Lattice parameter c and band gap for a set of crystals of space group C222 that contain arsenic

This table gathers calculated values of lattice parameter c and band gap for 9 crystals of space group C222 that contain arsenic. The calculations used PBEsol and were run in Quantum ESPRESSO 7.5. We list the mean atomic mass for reference. It follows from the formula.

| crystal | mean atomic mass (u) | c (Å) | band gap (eV) |
|---|---|---|---|
| In6AsP5 | 76.6 | 5.9102 | 0.386 |
| In4Cu2AsPSe4 | 84.0 | 5.8706 | 0.000 |
| Al6AsP5 | 32.6 | 5.5027 | 1.324 |
| CdHg3As8 | 109.5 | 4.7440 | 0.000 |
| Al4Cu2AsPSe4 | 54.7 | 5.5385 | 0.770 |
| Ga6AsP5 | 54.0 | 5.4725 | 1.363 |
| Sc4Cu2AsPSe4 | 60.7 | 5.8538 | 0.481 |
| Ga4Cu2AsPSe4 | 69.0 | 5.5446 | 0.000 |
| Cd3HgAs8 | 94.8 | 4.6956 | 0.000 |

No clear trend links the mean atomic mass to the lattice parameter c within this table. Band gaps calculated with PBEsol are usually smaller than measured ones.